The table lists the bulk modulus, shear modulus and Poisson's ratio of 18 crystals of space group Cm that contain antimony, calculated with PBE in the unnamed plane-wave code.

```
crystal       bulk modulus (GPa)  shear modulus (GPa)  Poisson's ratio
AlIn3Sb4                   39.34                 21.0            0.273
AlGaIn2Sb4                 41.22                 23.1            0.264
AlGa2InSb4                 43.24                 25.4            0.253
AlGa3Sb4                   45.19                 28.4            0.240
GaAlSb2                    46.84                 28.6            0.246
AlIn3Sb2P2                 48.09                 26.5            0.267
In6SbAs3P2                 48.91                 24.8            0.283
AlGa2InSbAs3               52.78                 32.4            0.245
AlInSbP                    53.94                 29.8            0.267
Al3Ga3Sb2As4               57.43                 35.8            0.242
Al6Sb3As2P                 57.84                 34.0            0.254
Al3InSb2P2                 58.30                 33.0            0.262
Al5GaSb2As4                59.49                 35.7            0.250
Al6Sb3AsP2                 59.56                 34.8            0.255
AlGa3SbAs2P                60.39                 38.5            0.237
Al3GaSbAs2P                63.28                 38.0            0.250
Al4SbAs2P                  64.52                 37.9            0.255
Al6SbAs3P2                 67.83                 38.4            0.262
```

Shear modulus and bulk modulus are positively correlated in this set: crystals whose shear modulus is higher mostly have a higher bulk modulus. The trend does not hold for AlGa3Sb4 and In6SbAs3P2. Although the shear modulus of AlGa3Sb4, 28.4 GPa, is higher than that of In6SbAs3P2, 24.8 GPa, the bulk modulus of AlGa3Sb4 (45.19 GPa) is lower than that of In6SbAs3P2 (48.91 GPa). A further deviation concerns Al3Ga3Sb2As4. Its shear modulus is higher than that of Al3InSb2P2 (35.8 GPa against 33.0 GPa), but its bulk modulus is nevertheless lower, at 57.43 GPa compared with 58.30 GPa for Al3InSb2P2. For the crystals that contain arsenic, 10 in number, the shear modulus averages 35.0 GPa. The others average 27.0 GPa.